Computed band gap and transverse speed of sound of crystals of three elements

I calculated the band gap and transverse speed of sound of 18 crystals of three elements with PBEsol in Quantum ESPRESSO, and the results are in the table below.

| crystal | band gap (eV) | transverse speed of sound (km/s) |
|---|---|---|
| SrCa2As2 (P-3m1) | 1.4 | 2.47 |
| ZrHfGe2 (P4/mmm) | 0.0 | 2.41 |
| RbK3F4 (Pm-3m) | 5.8 | 2.40 |
| Al6P5N (P31m) | 1.4 | 4.45 |
| RbCaF3 (cubic perovskite) | 6.5 | 2.85 |
| Sr3BiAs (Pm-3m) | 0.0 | 2.11 |
| ScAl3C3 (P6_3/mmc) | 0.0 | 6.52 |
| HfNF (half-Heusler) | 4.0 | 2.95 |
| Ba2ZnN2 (I4/mmm) | 0.4 | 2.13 |
| Al4As3P (R3m) | 1.3 | 3.48 |
| TaAlRu2 (Heusler) | 0.0 | 3.46 |
| Na3LiH4 (Pm-3m) | 3.4 | 4.17 |
| KCoF3 (cubic perovskite) | 0.0 | 2.83 |
| TiSi3C4 (P-4m2) | 1.0 | 5.26 |
| BeMoO4 (F-43m) | 4.0 | 3.39 |
| KAgBr2 (P4/mmm) | 0.9 | 1.49 |
| KClF4 (I4/mcm) | 3.5 | 1.84 |
| Na3IO (Pm-3m) | 2.1 | 2.54 |

The lowest transverse speed of sound belongs to KAgBr2, at 1.49 km/s. The highest belongs to ScAl3C3, at 6.52 km/s. Comparing the transverse speed of sound with the band gap, there is no clear relation between them for this set of crystals. For the 4 crystals that contain aluminium, the average transverse speed of sound is 4.48 km/s. For all the others it is 2.77 km/s.